Calculations with r2SCAN in the unnamed plane-wave code supply the distance to the site's neighbours and maximum atomic spin moment of 13 point defects in crystals that contain iron, and these values make up the table below.

```
crystal	crystal structure	defect	mean distance to neighbours (Å)	max. spin moment of an atom (μB)
Fe5SiB2	I4/mcm	Ni-doped, cell of 32 atoms	2.143	2.6
FePS	P2_1/c	12.5% Si	2.304	1.1
Fe2CoGe	F-43m	Ni-doped, cell of 32 atoms	2.448	2.9
AlFeCo2	Heusler	Zn-doped, cell of 32 atoms	2.461	2.9
FeCo4Ni4	I4/mmm	Pt-doped, cell of 27 atoms	2.535	3.0
FeCo2Ge	Heusler	Sn-doped, cell of 32 atoms	2.553	3.2
FeCo	CsCl type	3.7% Sc	2.553	3.1
Fe5Ni4Pt	P4/mmm	20% Mn	2.571	3.6
FeNi	P4/mmm	Au-doped, cell of 32 atoms	2.596	3.0
Mn2Fe3Ni7	Fmmm	7.14% Ag	2.632	3.6
Sr2TiFeO6	Fm-3m	Ca-doped, cell of 40 atoms	2.709	3.2
FePd4	R-3m	14.3% Cr	2.717	3.3
FeCo6Pt7	P4/mmm	14.3% Pb	2.894	3.3
```

A general tendency may be observed here: the larger the distance to the site's neighbours, the larger, as a rule, the maximum atomic spin moment. Consider, as a counterexample, Ca-doped Sr2TiFeO6 and Fe5Ni4Pt with 20% Mn. The distance to the site's neighbours is 2.709 Å for Ca-doped Sr2TiFeO6 and 2.571 Å for Fe5Ni4Pt with 20% Mn, whereas the maximum atomic spin moment is 3.2 μB and 3.6 μB, so the maximum atomic spin moment of Ca-doped Sr2TiFeO6 is smaller despite its larger distance to the site's neighbours. The tendency also fails for Au-doped FeNi compared with Sn-doped FeCo2Ge. The distance to the site's neighbours of Au-doped FeNi is larger, 2.596 Å as opposed to 2.553 Å, yet Au-doped FeNi has the smaller maximum atomic spin moment, 3.0 μB as against 3.2 μB. Of the crystals in the table, FeCo6Pt7 with 14.3% Pb has the largest distance to the site's neighbours, at 2.894 Å, and Ni-doped Fe5SiB2 the smallest, at 2.143 Å.